# The density and mean nearest-neighbour distance of crystals that contain lithium

For this report I calculated the density and mean nearest-neighbour distance of 12 crystals that contain lithium with PBE+D3, using VASP, and the results are collected in the table. I did not calculate the mean atomic mass, since it can be worked out from the chemical formula alone.

| crystal | structure | mean atomic mass (u) | density (g/cm³) | mean nearest-neighbour distance (Å) |
|---|---|---|---|---|
| Ca4Li2CdHg | R-3m | 61 | 3.68 | 3.27 |
| Li2GePbS4 | I-4 | 53 | 3.67 | 2.38 |
| LiF | rock salt | 13 | 2.70 | 2.00 |
| LiPb | CsCl type | 107 | 8.21 | 3.04 |
| LiAsSe2 | C2/m | 60 | 4.70 | 2.50 |
| Li2Mg3Au | P-3m1 | 47 | 4.42 | 2.79 |
| LiAlPI | P6_3mc | 48 | 3.04 | 2.42 |
| Li3Pb | Fm-3m | 57 | 5.34 | 2.85 |
| LiInTe2 | I-42d | 94 | 4.83 | 2.74 |
| SrLi | CsCl type | 47 | 2.07 | 3.67 |
| Ca4Li2CdAg | R-3m | 49 | 2.96 | 3.26 |
| LiAsSe2 | P4/mmm | 60 | 5.08 | 2.64 |

I also checked whether the mean nearest-neighbour distance depends on the mean atomic mass, but the values in the table show no clear link. I found the largest mean nearest-neighbour distance for SrLi, at 3.67 Å, while the smallest belongs to LiF, at 2.00 Å. A similar mean atomic mass does not mean a similar mean nearest-neighbour distance here. Ca4Li2CdHg and LiAsSe2 (C2/m) have mean atomic masses of 61 u and 60 u, but mean nearest-neighbour distances of 3.27 Å and 2.50 Å.